## Tungsten vacancies, with computed defect formation energy and outward shift of the neighbours

The table below lists the defect formation energy and outward shift of the neighbours of 17 tungsten vacancies, as calculated with PBE in Quantum ESPRESSO.

| crystal | crystal structure | defect | defect formation energy (eV) | mean outward shift of neighbours (Å) |
|---|---|---|---|---|
| Li2TiWO6 | R3 | W vacancy, cell of 39 atoms | 12.33 | -0.262 |
| W2SiGe | Pmm2 | W vacancy (next to 2 Ge and 4 Si), cell of 31 atoms | 1.88 | -0.113 |
| W2MoSi6 | C222 | W vacancy, cell of 35 atoms | 2.18 | -0.081 |
| ZrHfW4 | F-43m | W vacancy, cell of 23 atoms | 4.07 | -0.078 |
| TiWSi2 | Imm2 | W vacancy, cell of 31 atoms | 1.73 | -0.075 |
| ZrW2 | cubic Laves | W vacancy, cell of 23 atoms | 4.09 | -0.072 |
| Ti3WSi4 | Pmm2 | W vacancy, cell of 31 atoms | 1.70 | -0.061 |
| W3MoSi8 | Pmmm | W vacancy (site 2 of 2), cell of 23 atoms | 3.15 | -0.058 |
| TiWSi4 | F222 | W vacancy, cell of 35 atoms | 2.51 | -0.047 |
| W | bcc | W vacancy, cell of 31 atoms | 3.37 | -0.025 |
| PtW | P4/mmm | W vacancy, cell of 31 atoms | 1.26 | -0.013 |
| WO3 | ReO3 type | W vacancy, cell of 31 atoms | 18.01 | 0.028 |
| W2MoS6 | – | W vacancy (site 2 of 2), sheet, cell of 26 atoms | 6.76 | 0.029 |
| TaW2N3 | P-6m2 | W vacancy, cell of 23 atoms | -2.10 | 0.046 |
| WMoN2 | P-6m2 | W vacancy, +1% biaxial strain in the (0001) plane, cell of 35 atoms | -1.74 | 0.081 |
| WMoO6 | P4cc | W vacancy, cell of 31 atoms | 17.69 | 0.082 |
| NbWCN | Pmm2 | W vacancy, cell of 31 atoms | 3.73 | 0.122 |

Of the crystals listed, the W vacancy in NbWCN has the largest outward shift of the neighbours (0.122 Å), while the W vacancy in Li2TiWO6 has the smallest outward shift of the neighbours (-0.262 Å). If the crystals are sorted by defect formation energy, the values of outward shift of the neighbours show no recognisable trend. The 3 crystals that contain nitrogen have a mean outward shift of the neighbours of 0.083 Å, whereas the mean for the others is -0.053 Å. Neutral defects are considered, and the energies are referred to the pure elements as the source and sink of atoms.